# Table of calculated formation energy and net spin moment per atom: crystals of space group Pmc2_1

Listed below are the formation energy and net spin moment per atom of 11 crystals of space group Pmc2_1, as calculated with PBE in VASP. It should be kept in mind that the mean atomic mass follows from the formula and is not a calculated result.

| crystal | mean atomic mass (u) | formation energy (eV/atom) | net moment per atom (μB) |
|---|---|---|---|
| MnZnO2 | 38.1 | −1.370 | 1.247 |
| Mn2FeCoP2 | 47.8 | −0.601 | 0.955 |
| Fe3NiAs2 | 62.7 | −0.073 | 0.680 |
| HfVO4 | 48.9 | −2.876 | 0.167 |
| GaFeNi3Ge3 | 64.9 | −0.259 | 0.129 |
| Ce2InCoAg | 112.4 | −0.295 | 0.037 |
| Ni2WSi3 | 64.2 | −0.398 | 0.000 |
| ZrMnSi | 58.1 | −0.697 | 0.000 |
| AlNi4Si3 | 43.3 | −0.496 | 0.000 |
| VFe2NiP2 | 47.2 | −0.425 | 0.000 |
| AlNi4Ge | 55.7 | −0.415 | 0.000 |

A mean net spin moment per atom of 0.734 μB is obtained for the 3 crystals that contain manganese, and one of 0.127 μB for the rest. The net spin moment per atom and the mean atomic mass do not appear to be related in any systematic way here.